For 15 films with (100) faces, we calculated the work function and surface energy with PBEsol, using GPAW 26.7.0, and collect the results in the following table.

```
crystal        crystal structure    film  work function (eV)  surface energy (J/m²)
Te(100)                     Cmmm  11.3 Å                 4.7                    0.3
HfTa2O6(100)              I4/mmm   7.1 Å                 3.0                    1.0
InAu3(100)                I4/mmm   8.3 Å                 4.8                    1.0
ZrPtGe2(100)              Pmn2_1   8.2 Å                 4.2                    1.4
Lu2InPd2(100)             P4/mbm  11.3 Å                 3.4                    1.5
LiZrSiAs(100)             P4/nmm   3.6 Å                 4.4                    1.5
Al2Cu3(100)                 C2/m   7.1 Å                 4.5                    1.7
RuAsN(100)                Pmn2_1   7.1 Å                 4.5                    1.7
NiIrGe2(100)              Pmn2_1   7.2 Å                 4.8                    1.9
TaNbSb2(100)                Imm2   7.4 Å                 4.4                    1.9
TiPt(100)                   Pmma   6.9 Å                 4.2                    2.1
TaNb(100)                   Cmmm   8.2 Å                 3.7                    2.7
HfTiN(100)                Pmn2_1   6.2 Å                 3.3                    2.7
W2Mo3(100)                  C2/m  12.8 Å                 4.2                    3.4
TaNbN2(100)                 Imm2   4.3 Å                 4.9                    3.8
```

We find no clear connection between the surface energy and the work function for these crystals. The mean surface energy is 2.8 J/m² for the 3 crystals that contain niobium and 1.7 J/m² for all other entries.